**The refractive index and mean nearest-neighbour distance of crystals that contain germanium**

For 6 crystals that contain germanium I calculated the refractive index and mean nearest-neighbour distance with PBEsol, using the unnamed code, and the following table sets out the results.

| crystal | long-wavelength refractive index | mean nearest-neighbour distance (Å) |
|---|---|---|
| Mg4SiGeO8 (F-43m) | 1.8 | 1.82 |
| Ga2SiGeO7 (Cm) | 1.9 | 1.73 |
| ZrHfGe2O8 (Cm) | 2.0 | 1.87 |
| SiGe3Sn2N8 (Pm) | 2.4 | 1.84 |
| Ge3SnS8 (C2) | 2.5 | 2.24 |
| GeC (R3m) | 2.8 | 1.97 |

At one end of the range in mean nearest-neighbour distance stands Ge3SnS8 with 2.24 Å, at the other Ga2SiGeO7 with 1.73 Å. Where the refractive index is higher, the mean nearest-neighbour distance is mostly larger as well. Compare Ga2SiGeO7 and Mg4SiGeO8. The refractive index is 1.9 for Ga2SiGeO7 and 1.8 for Mg4SiGeO8, the mean nearest-neighbour distance 1.73 Å and 1.82 Å. Here the crystal with the higher refractive index has the smaller mean nearest-neighbour distance, contrary to the trend.